Below are calculated outward shift of the neighbours, density of states near the Fermi level and maximum shift of a host atom for 10 point defects in crystals that contain hafnium. Method: r2SCAN, program: unnamed code.

```
crystal    crystal structure                                      defect  mean outward shift of neighbours (Å)  DOS within 0.4 eV of the Fermi level (states/eV per atom)  max. shift of a host atom (Å)
HfTi2WO8                Cmm2  Ti vacancy (site 1 of 2), cell of 23 atoms                                 0.183                                                        0.0                            0.3
HfPdBi                  I4mm         Hf-on-Bi antisite, cell of 27 atoms                                -0.087                                                        0.6                            0.2
HfReSi                 P-62m                Hf vacancy, cell of 26 atoms                                -0.062                                                        0.5                            0.2
Hf4Co7Ge6              Im-3m                Hf vacancy, cell of 33 atoms                                -0.065                                                        0.4                            0.2
Hf3CN2                  Immm  Hf vacancy (site 2 of 2), cell of 29 atoms                                 0.113                                                        0.2                            0.1
HfTi4N4                 I4/m                Ti vacancy, cell of 35 atoms                                 0.067                                                        0.4                            0.1
Hf3NbC4                 R-3m  Hf vacancy (site 2 of 2), cell of 31 atoms                                 0.094                                                        0.3                            0.1
HfTi2CN2              I4/mmm         Ti-on-Hf antisite, cell of 30 atoms                                -0.038                                                        0.3                            0.1
HfRe2               P6_3/mmc         Re-on-Hf antisite, cell of 36 atoms                                -0.022                                                        0.8                            0.1
HfNbCN                   R3m                 N vacancy, cell of 27 atoms                                 0.057                                                        0.3                            0.1
```

Of all the crystals here, the Hf-on-Bi antisite in HfPdBi has the smallest outward shift of the neighbours, -0.087 Å, and the Ti vacancy in HfTi2WO8 the largest, 0.183 Å. Crystals with a larger outward shift of the neighbours mostly have a lower density of states near the Fermi level, though not in every case. This does not hold for the Re-on-Hf antisite in HfRe2 and the Hf vacancy in Hf4Co7Ge6, though: the outward shift of the neighbours of the Re-on-Hf antisite in HfRe2 is larger (-0.022 Å compared with -0.065 Å), yet its density of states near the Fermi level is higher than that of the Hf vacancy in Hf4Co7Ge6 (0.8 states/eV per atom compared with 0.4 states/eV per atom).